Calculated density and volume per atom for crystals that contain nitrogen

For 13 crystals that contain nitrogen, the table gives the density and volume per atom as calculated with rev-vdW-DF2 in CP2K. One column is not a calculated result: the mean atomic mass, which is fixed by the formula.

| crystal | density (g/cm³) | mean atomic mass (u) | volume per atom (Å³) |
|---|---|---|---|
| Sr2BrN (R-3m) | 4.5 | 67.29 | 24.749 |
| Al2PN (P-6m2) | 2.5 | 24.74 | 16.755 |
| TiAlGeN (P-6m2) | 4.0 | 40.37 | 16.698 |
| Cu3N (ReO3 type) | 6.0 | 51.16 | 14.158 |
| GeSn2N4 (R3m) | 6.8 | 52.30 | 12.811 |
| HfTaN2 (P-3m1) | 14.2 | 96.86 | 11.303 |
| AlN (zinc blende) | 3.2 | 20.49 | 10.608 |
| Al2B2AsN3 (P3m1) | 3.8 | 24.07 | 10.570 |
| TiNbCN (P4/mmm) | 6.6 | 41.70 | 10.464 |
| Ga3B3AsN5 (P3m1) | 5.2 | 32.21 | 10.303 |
| Hf2Ru5N7 (C2/m) | 11.1 | 68.60 | 10.266 |
| Si5GeN8 (I-4) | 3.8 | 23.22 | 10.053 |
| Ti3Nb2VN6 (Amm2) | 6.6 | 38.70 | 9.729 |

On the whole, the mean atomic mass is higher where the density is higher. Against this tendency, Ti3Nb2VN6 has a higher density than Sr2BrN (6.6 g/cm³ against 4.5 g/cm³) and still a lower mean atomic mass (38.70 u against 67.29 u). Although the atoms of Sr2BrN are heavier, Sr2BrN is less dense than Ti3Nb2VN6 because they take up more room, 24.749 Å³ per atom against 9.729 Å³. Density is mean atomic mass divided by volume per atom, so the extra volume outweighs the extra mass. Compare Ga3B3AsN5 and TiAlGeN as well. The density of Ga3B3AsN5 (5.2 g/cm³) is higher than that of TiAlGeN (4.0 g/cm³), while the mean atomic mass of Ga3B3AsN5 is lower, with 32.21 u against 40.37 u. Density is mean atomic mass over volume per atom. So even though TiAlGeN has heavier atoms than Ga3B3AsN5, their larger volume, 16.698 Å³ per atom against 10.303 Å³, makes it the less dense of the two. Grouping the crystals helps here: the 4 that contain aluminium have a mean density of 3.4 g/cm³, the rest a mean of 7.2 g/cm³.